Listed here are 10 crystals of three elements with their net spin moment per atom and density of states near the Fermi level. I obtained every value from revPBE calculations run in SIESTA 5.4.2. Before these calculations, I relaxed all structures with PBE.

| crystal | net moment per atom (μB) | DOS within 0.2 eV of the Fermi level (states/eV per atom) |
|---|---|---|
| VAuO2 (R-3m) | 0.27 | 0.4 |
| TiNbO4 (I-4m2) | 0.12 | 0.6 |
| VAl3N (Pm-3m) | 0.20 | 0.8 |
| CsTiBr3 (P6_3/mmc) | 0.30 | 0.8 |
| Fe3Co2Ni (Cmmm) | 2.10 | 1.0 |
| Fe3Co2Pt (Cmmm) | 2.08 | 0.9 |
| VNi3N (Pm-3m) | 0.55 | 1.1 |
| HfVO4 (Cmmm) | 0.17 | 0.5 |
| Fe3Co2Ni (P4/mmm) | 2.12 | 1.0 |
| TiTaO4 (I-4m2) | 0.13 | 0.7 |

On the whole, the net spin moment per atom rises with the density of states near the Fermi level, though not for every pair. TiTaO4 goes against this. Its density of states near the Fermi level is higher than that of VAuO2 (0.7 states/eV per atom against 0.4 states/eV per atom), yet its net spin moment per atom is smaller (0.13 μB against 0.27 μB). I find a mean net spin moment per atom of 2.10 μB for the 3 crystals that contain cobalt and of 0.25 μB for the remainder.